Crystals that contain aluminium: calculated net spin moments per atom

The following table gives calculated values for the net spin moments per atom of 12 crystals that contain aluminium. The calculations were carried out in GPAW with revPBE. The geometry of each crystal was fixed in advance by a relaxation with PBE. The column of mean atomic masses requires no calculation of this kind, since it is determined by the formula alone.

```
crystal            mean atomic mass (u)  net moment per atom (μB)
MnAlAu2 (Heusler)                   119                     0.976
MnAlPt2 (Heusler)                   118                     1.049
AlCoRuSn (P4mm)                      76                     0.103
AlCdCoRu (P4mm)                      75                     0.302
AlCoRuGe (P4mm)                      65                     0.093
Zr2TiAl (R-3m)                       64                     0.000
MnAlInCo (Imma)                      64                     0.637
MnAlGa2 (Heusler)                    55                     0.943
AlFeNi2 (P4/mmm)                     50                     0.849
MnAl2Co (P4/mmm)                     42                     0.386
Mn3AlC (Pm-3m)                       41                     0.787
AlFeN2O8 (C2)                        20                     0.417
```

The net spin moment per atom does not follow the mean atomic mass in any clear way here. For AlCoRuGe the mean atomic mass is 65 u and for MnAlInCo it is 64 u, almost the same value. The net spin moment per atom, on the other hand, is 0.093 μB for AlCoRuGe and 0.637 μB for MnAlInCo.